For 10 films with (100) faces that contain nitrogen, ionisation energy and mean nearest-neighbour distance were calculated with PBEsol using GPAW 26.7.0. The results are given below.

| crystal | crystal structure | film | ionisation energy (eV) | mean nearest-neighbour distance (Å) |
|---|---|---|---|---|
| RbC2N3(100) | Pbcm | 8.6 Å | 6.3 | 1.486 |
| CsCNO(100) | Pnma | 7.8 Å | 5.7 | 1.656 |
| NaGeNO(100) | Pca2_1 | 14.0 Å | 5.6 | 1.898 |
| ZnGeN2(100) | Pna2_1 | 13.6 Å | 5.5 | 1.870 |
| NaNO2(100) | Imm2 | 7.1 Å | 5.5 | 1.536 |
| In2PN(100) | – | 8 Å, P at the surface | 5.3 | 2.211 |
| In4SbPN2(100) | – | 8 Å, Sb at the surface | 5.1 | 2.236 |
| In3AsN2(100) | Imm2 | 5.6 Å | 5.0 | 2.189 |
| Sc3InN4(100) | I4/mmm | 4.5 Å | 4.0 | 2.151 |
| CsLaCdN2(100) | Cmc2_1 | 3.7 Å | 2.0 | 2.254 |

Of all entries, CsLaCdN2(100) shows the largest mean nearest-neighbour distance (2.254 Å) and RbC2N3(100) the smallest (1.486 Å). Ionisation energy and mean nearest-neighbour distance tend to move in opposite directions here. Crystals with a higher ionisation energy mostly show a smaller mean nearest-neighbour distance. In2PN(100) and Sc3InN4(100) do not follow this tendency. In2PN(100) has the higher ionisation energy (5.3 eV against 4.0 eV), but its mean nearest-neighbour distance is larger (2.211 Å against 2.151 Å).